For 12 crystals of space group R3m that contain oxygen, the table gives the formation energy and maximum atomic spin moment as PBE+U calculations in VASP 6.6.1 yield them. The calculations play no part in the mean atomic mass, which the formula already gives.

| crystal | mean atomic mass (u) | formation energy (eV/atom) | max. spin moment of an atom (μB) |
|---|---|---|---|
| KMnAl10O17 | 21.9 | -3.22 | 4.1 |
| Li3Ni3OF7 | 24.7 | -2.52 | 1.8 |
| BaMnO3 | 48.1 | -2.50 | 3.1 |
| Ba4MnOs2O12 | 61.9 | -2.40 | 4.4 |
| Nb4Co3O13 | 37.8 | -2.37 | 2.7 |
| V3AsO7 | 30.9 | -2.24 | 1.9 |
| LiMn5O7F | 29.5 | -2.15 | 4.5 |
| Mn2In3TlO8 | 56.2 | -1.83 | 4.6 |
| Mn3AsO7 | 32.0 | -1.79 | 4.0 |
| LiFe2Co3O8 | 30.2 | -1.59 | 4.2 |
| NaCr2Rh3O8 | 40.3 | -1.58 | 3.6 |
| CrPb4Bi3O13 | 81.7 | -1.54 | 2.9 |

The maximum atomic spin moment ranges from 1.8 μB for Li3Ni3OF7 to 4.6 μB for Mn2In3TlO8. The formation energy varies from crystal to crystal without any evident link to the maximum atomic spin moment. The 6 crystals that contain manganese have a mean maximum atomic spin moment of 4.1 μB, the others one of 2.9 μB. Calculations like these do not establish that every crystal here can be made. Several exist only on paper.